The table below lists the work function and net spin moment per atom of 13 single layers. I calculated all values with rev-vdW-DF2 in VASP 6.6.1.

\begin{tabular}{lrr}
\hline
crystal & work function (eV) & net moment per atom (μB) \\
\hline
FeBi2Se4 & 5.088 & 0.571 \\
VClO & 5.364 & 0.667 \\
CoC2S2N2 & 4.833 & 0.143 \\
FeH2O2 & 2.015 & 0.805 \\
Ga2FeS4 & 4.514 & 0.540 \\
MnFeP2S6 & 5.349 & 0.812 \\
MnPSe3 & 5.027 & 0.912 \\
NbCrSe4 & 5.299 & 0.410 \\
VCrCl6 & 6.060 & 0.625 \\
FeC2S2N2 & 5.272 & 0.571 \\
FeCuI4 & 5.510 & 0.759 \\
MnFeTe2 & 4.586 & 0.956 \\
MnSeS & 5.507 & 0.897 \\
\hline
\end{tabular}

The net spin moments per atom range from 0.143 μB for CoC2S2N2 up to 0.956 μB for MnFeTe2. In this table I find no clear connection between the work function and the net spin moment per atom.